Calculations with PBEsol, carried out in VASP, provide the lattice thermal conductivity at 300 K and Debye temperature of the 7 crystals of space group I-4m2 listed below.

| crystal | lattice thermal conductivity at 300 K (W/(m K)) | elastic Debye temperature (K) |
|---|---|---|
| In2CuAsTe2 | 9 | 210 |
| Mg2CdS3 | 10 | 283 |
| Ga5In3Sb8 | 11 | 219 |
| NbAlO4 | 14 | 576 |
| Al2InAs3 | 19 | 318 |
| In3P2N | 23 | 302 |
| AlIn2N3 | 70 | 468 |

The highest Debye temperature in the table belongs to NbAlO4 (576 K). The lowest belongs to In2CuAsTe2 (210 K). As a rule, though not without exceptions, the crystals with the higher lattice thermal conductivity at 300 K are also those with the higher Debye temperature.

This does not hold for In3P2N and NbAlO4. The lattice thermal conductivity at 300 K is 23 W/(m K) for In3P2N and 14 W/(m K) for NbAlO4, whereas the Debye temperature is 302 K for In3P2N and 576 K for NbAlO4, so that the Debye temperature of In3P2N is lower. A mean Debye temperature of 454 K is obtained for the 3 crystals that contain aluminium, against 254 K for all others.